# Crystals that contain magnesium, with calculated Young's modulus and elastic constant C11

This table holds calculated Young's modulus and elastic constant C11 for 10 crystals that contain magnesium. The method was PBEsol, and the program VASP 6.6.1.

```
crystal,structure,Young's modulus (GPa),C11 (GPa)
RbMgBi,P4/nmm,31,47.0
Mg2TeSe,R3m,36,62.7
MgCd2Te2S,I-4m2,37,69.6
Mg2CdAg,Heusler,62,70.5
Mg2Cd2TeS3,R3m,44,79.8
MgHgO2,P3m1,52,117.7
Mg2Pt,antifluorite,72,118.6
Mg3PH3,Pm-3m,95,120.6
Mg3SnO,Pm-3m,122,134.4
Ca3MgO4,P4/mmm,205,229.9
```

The data show that a higher elastic constant C11 is usually found alongside a higher Young's modulus. Compared with Mg2Cd2TeS3, Mg2CdAg has a higher Young's modulus, 62 GPa against 44 GPa. Its elastic constant C11, however, is lower: 70.5 GPa against 79.8 GPa.